### Table of maximum atomic spin moments for crystals of space group C2/m

This table collects calculated values of maximum atomic spin moments for 13 crystals of space group C2/m. The calculations used r2SCAN as implemented in VASP. The structures used here come from an earlier relaxation with PBEsol. The formula alone fixes the mean atomic mass listed in the table.

| crystal | mean atomic mass (u) | max. spin moment of an atom (μB) |
|---|---|---|
| TiTa2VSe8 | 91.0 | 1.92 |
| TiNb2VSe8 | 76.4 | 1.83 |
| NiCu | 61.1 | 0.42 |
| Hf3VO8 | 59.5 | 0.98 |
| Mn3Ga2Fe3 | 59.0 | 2.86 |
| Fe2Ni5 | 57.9 | 2.94 |
| Sr2MnTeO6 | 45.4 | 4.45 |
| V3S4 | 40.2 | 1.84 |
| Fe2As2O7 | 34.0 | 3.73 |
| Mn5O8 | 31.0 | 4.19 |
| Fe2P2O7 | 26.0 | 3.68 |
| Fe2N2O7 | 22.9 | 3.85 |
| FeH4Cl2O2 | 18.1 | 3.64 |

The maximum atomic spin moment ranges from 0.42 μB for NiCu to 4.45 μB for Sr2MnTeO6. The mean atomic mass mostly falls as the maximum atomic spin moment rises. Sr2MnTeO6 and FeH4Cl2O2 form an exception. The maximum atomic spin moment of Sr2MnTeO6 (4.45 μB) is larger than that of FeH4Cl2O2 (3.64 μB). Even so, the mean atomic mass of Sr2MnTeO6 (45.4 u) is higher than that of FeH4Cl2O2 (18.1 u). In the series Fe2N2O7 3.85 μB, Fe2P2O7 3.68 μB, Fe2As2O7 3.73 μB, in which one element descends its group, the maximum atomic spin moment rises at some steps and falls at others. TiNb2VSe8 and V3S4 match closely in maximum atomic spin moment, at 1.83 μB and 1.84 μB respectively. Their mean atomic masses, 76.4 u and 40.2 u, do not.